### Calculated defect formation energy and gap between filled and empty levels of point defects in crystals that contain barium

This table gives calculated values of defect formation energy and gap between filled and empty levels for 9 point defects in crystals that contain barium. The calculations were done with PBEsol in CP2K 2026.2.

```
crystal,crystal structure,defect,defect formation energy (eV),gap between filled and empty levels (eV)
BaTaSbO6,P312,"O vacancy, cell of 26 atoms",2.732,2.30
Ba3Sr2Ta2Nb2O15,P3m1,"O vacancy (site 2 of 5), cell of 23 atoms",6.465,0.05
BaSrO2,C2/m,"Sr-on-Ba antisite, −3.6% biaxial strain in the (11-20) plane, cell of 36 atoms",-0.661,2.18
BaInBO3F2,P-62c,"In vacancy, cell of 47 atoms",8.206,0.13
Ba2SrHfTi2O9,P3m1,"Sr interstitial, cell of 31 atoms",5.210,0.00
BaSb2O6,P-31m,"Sb vacancy, cell of 26 atoms",12.189,0.43
BaSrMgTeO6,F-43m,"Mg interstitial, cell of 41 atoms",2.527,1.11
BaSi2,P4_332,"Si interstitial, cell of 25 atoms",2.422,0.00
Ba3ZrSn2O9,P4/mmm,"Li interstitial, cell of 31 atoms",0.669,0.00
```

Of the crystals in the table, the Sb vacancy in BaSb2O6 has the highest defect formation energy, at 12.189 eV, and the Sr-on-Ba antisite in BaSrO2 has the lowest, at -0.661 eV. Knowing the gap between filled and empty levels of a crystal in this table tells us little about its defect formation energy.

Each defect is neutral, and its energy is given for atoms exchanged with the pure elements.